# Crystals that contain tantalum: maximum zone-centre phonon frequency without LO shift, volume per atom and Fermi velocity

For 7 crystals that contain tantalum, I ran optB88-vdW calculations in VASP 6.6.1 and collected the maximum zone-centre phonon frequency without LO shift, volume per atom and Fermi velocity in the table below.

```
crystal                max. phonon at Γ, no LO shift (cm⁻¹)  volume per atom (Å³)  mean Fermi velocity (×10⁵ m/s)
TaN (zinc blende)                                     393.3                  13.5                             3.8
TaNiSi (half-Heusler)                                 293.1                  15.2                             3.7
TaW2Mo (Heusler)                                      213.1                  16.5                             7.6
TaAl3 (Cmmm)                                          340.6                  16.5                             5.5
TaMo (CsCl type)                                      219.1                  16.8                             8.0
TaNbW2 (Heusler)                                      226.7                  17.0                             6.9
Ta3In (P4/mmm)                                        175.6                  19.0                             3.6
```

The volume per atom and the maximum zone-centre phonon frequency without LO shift tend to move in opposite directions in this table. An exception to this is TaNbW2 compared with TaW2Mo. Its volume per atom is larger (17.0 Å³ against 16.5 Å³), and still its maximum zone-centre phonon frequency without LO shift (226.7 cm⁻¹) is higher than that of TaW2Mo (213.1 cm⁻¹). Ta3In has the largest volume per atom in the table at 19.0 Å³, and TaN the smallest volume per atom at 13.5 Å³.